Calculated lattice parameter b and lattice parameter a of crystals of space group Pbam that contain oxygen

This table gives lattice parameter b and lattice parameter a for 6 crystals of space group Pbam that contain oxygen. Calculations done in UPET 0.3.1 at the PET-OMAD-S level.

| crystal | b (Å) | a (Å) |
|---|---|---|
| Nb2O5 | 11.9595 | 5.743 |
| Ta2O5 | 11.8835 | 5.769 |
| V2O5 | 11.8501 | 5.079 |
| Ba2PbO4 | 10.6044 | 6.488 |
| Ca2PbO4 | 9.7262 | 5.820 |
| Al4Bi2O9 | 8.1555 | 7.683 |

Most crystals here follow one pattern. The larger the lattice parameter b, the smaller the lattice parameter a. A few break it. One case that does not fit: Nb2O5 against V2O5. The lattice parameter b of Nb2O5 is larger (11.9595 Å against 11.8501 Å). Its lattice parameter a is larger (5.743 Å against 5.079 Å). For lattice parameter a, Al4Bi2O9 is at the top with 7.683 Å and V2O5 at the bottom with 5.079 Å.